Results for crystals that contain molybdenum: shear modulus and minimum optical phonon frequency

Below are shear modulus and minimum optical phonon frequency of 7 crystals that contain molybdenum. All values come from SevenNet-l3i5+D3(BJ) calculations run in SevenNet.

```
crystal          shear modulus (GPa)  min. optical phonon at Γ (cm⁻¹)
WMo3S8 (Pm)                       32                             68.5
WMo2Se3S3 (Cm)                    30                             80.8
W3MoSe2S6 (Cm)                    30                             56.0
MoS2 (P6_3/mmc)                   29                             24.5
Mo4SeS7 (P3m1)                    26                             13.7
Mo4TeSe6S (Pm)                    18                             15.2
Mo4Te3SeS4 (Cm)                   15                             13.1
```

Crystals with a higher shear modulus mostly have a higher minimum optical phonon frequency. WMo3S8 and WMo2Se3S3 run against this: WMo3S8 has the higher shear modulus (32 GPa against 30 GPa), yet its minimum optical phonon frequency is lower, 68.5 cm⁻¹ against 80.8 cm⁻¹.